On the minimum optical phonon frequency, density, mean nearest-neighbour distance and maximum zone-centre phonon frequency without LO shift of crystals of three elements

This section turns to 6 crystals of three elements, whose minimum optical phonon frequency, density, mean nearest-neighbour distance and maximum zone-centre phonon frequency without LO shift were computed with PET-OMat-S as implemented in UPET and are listed in the table that follows.

| crystal | structure | min. optical phonon at Γ (cm⁻¹) | density (g/cm³) | mean nearest-neighbour distance (Å) | max. phonon at Γ, no LO shift (cm⁻¹) |
|---|---|---|---|---|---|
| CsLaAs | Imm2 | -66.1 | 5.2 | 3.1485 | 160 |
| Cd3SnS4 | Cmmm | 31.1 | 5.6 | 2.7630 | 236 |
| TiGaRu2 | P4/mmm | 120.5 | 9.4 | 2.6414 | 254 |
| Ni2HgSn | P6mm | 39.8 | 10.3 | 2.6292 | 251 |
| Fe2CoPd | Cmmm | 89.6 | 9.0 | 2.4687 | 299 |
| ZnRuB4 | Pmm2 | 87.9 | 6.3 | 1.8974 | 771 |

Of all the crystals listed, TiGaRu2 shows the highest minimum optical phonon frequency (120.5 cm⁻¹), while the lowest minimum optical phonon frequency belongs to CsLaAs (-66.1 cm⁻¹). As a rough tendency, rather than a strict rule, the maximum zone-centre phonon frequency without LO shift is higher for those crystals whose minimum optical phonon frequency is higher.

The comparison between TiGaRu2 and ZnRuB4 does not fit this picture. The minimum optical phonon frequency of TiGaRu2 is 120.5 cm⁻¹, higher than the 87.9 cm⁻¹ of ZnRuB4, but the maximum zone-centre phonon frequency without LO shift of TiGaRu2 is lower, at 254 cm⁻¹ compared with 771 cm⁻¹. A close match in minimum optical phonon frequency does not guarantee a similar maximum zone-centre phonon frequency without LO shift: Fe2CoPd and ZnRuB4, with 89.6 cm⁻¹ and 87.9 cm⁻¹, have a maximum zone-centre phonon frequency without LO shift of 299 cm⁻¹ and 771 cm⁻¹ respectively. It should be borne in mind that the negative phonon frequencies in the table are imaginary frequencies, and that each of them indicates that the structure, as given, is not a stable one.